**Crystals of two elements: calculated Fermi velocity and density of states near the Fermi level**

The table lists 13 crystals of two elements with their Fermi velocity and density of states near the Fermi level, calculated with PW91 in GPAW. The structures used here had first been relaxed with r2SCAN.

| crystal | mean Fermi velocity (×10⁵ m/s) | DOS within 0.2 eV of the Fermi level (states/eV per atom) |
|---|---|---|
| YAg (Cmcm) | 3.31 | 0.9 |
| Ta3Cu (Cu3Au type) | 3.68 | 1.2 |
| LiAg (Cmcm) | 9.52 | 0.3 |
| AlAg (Cmmm) | 10.62 | 0.3 |
| MoN (WC type) | 6.07 | 0.6 |
| CaAg (Cmcm) | 5.54 | 0.6 |
| WB (Cmcm) | 6.62 | 0.4 |
| MgAg (Cmcm) | 11.54 | 0.3 |
| MoGe2 (I4/mmm) | 3.88 | 0.2 |
| MoAs (I4_1md) | 3.30 | 0.7 |
| WAs (I4_1md) | 4.01 | 0.6 |
| Zr3Cu (Cu3Au type) | 2.88 | 1.3 |
| MoN (rock salt) | 5.82 | 0.9 |

Crystals with a higher Fermi velocity mostly have a lower density of states near the Fermi level. The tendency does not hold for MoN (WC type) and MoGe2. Although MoN (WC type) has the higher Fermi velocity, 6.07 ×10⁵ m/s compared with 3.88 ×10⁵ m/s, its density of states near the Fermi level of 0.6 states/eV per atom is higher than the 0.2 states/eV per atom of MoGe2.

Another exception is Ta3Cu compared with MoAs. Although Ta3Cu has the higher Fermi velocity, 3.68 ×10⁵ m/s against 3.30 ×10⁵ m/s for MoAs, it has a higher density of states near the Fermi level: 1.2 states/eV per atom against 0.7 states/eV per atom. The 5 crystals that contain silver have a mean Fermi velocity of 8.11 ×10⁵ m/s, the others one of 4.53 ×10⁵ m/s. Of all entries, MgAg has the highest Fermi velocity (11.54 ×10⁵ m/s) and Zr3Cu has the lowest (2.88 ×10⁵ m/s).